Here is what I got for 10 films with (10-10) faces that contain tin. The table lists their minimum direct gap, electron affinity and ionisation energy, all calculated with PBE in VASP.

```
crystal               crystal structure             film  minimum direct gap (eV)  electron affinity (eV)  ionisation energy (eV)
Rb2SnF6(10-10)                    P-3m1            5.4 Å                    5.247                     1.9                     7.1
SiSn(10-10)                    wurtzite  3.7 Å, H-capped                    1.460                     3.5                     4.9
Si3Sn(10-10)                      P-3m1  3.5 Å, H-capped                    1.133                     3.6                     4.7
Mg2Zn3SnSe3S3(10-10)               P31m            6.0 Å                    1.565                     3.6                     5.0
PbSnS2(10-10)                      R-3m            3.6 Å                    1.021                     3.8                     4.3
SnPb2Te2Se(10-10)                 P-3m1           15.7 Å                    0.555                     3.9                     4.4
CdSn2Te3(10-10)                   P-3m1            7.8 Å                    0.685                     4.1                     4.6
SiSnC2(10-10)                    P6_3mc            5.8 Å                    0.467                     4.2                     4.7
Sn2PbS3(10-10)                    P-3m1            7.2 Å                    0.623                     4.4                     4.9
Si5SnC6(10-10)                     P31m            4.8 Å                    0.599                     5.1                     5.3
```

The minimum direct gap ranges from 0.467 eV for SiSnC2(10-10) up to 5.247 eV for Rb2SnF6(10-10). Crystals with a larger electron affinity mostly have a smaller minimum direct gap, though not in every case. One case that doesn't fit is Sn2PbS3(10-10) compared with SnPb2Te2Se(10-10). The electron affinity of Sn2PbS3(10-10) is 4.4 eV and that of SnPb2Te2Se(10-10) is 3.9 eV, but the minimum direct gap of Sn2PbS3(10-10) (0.623 eV) is larger than the 0.555 eV of SnPb2Te2Se(10-10). Another exception is Si5SnC6(10-10): its electron affinity is larger than that of SiSnC2(10-10) (5.1 eV against 4.2 eV), yet its minimum direct gap is larger (0.599 eV against 0.467 eV).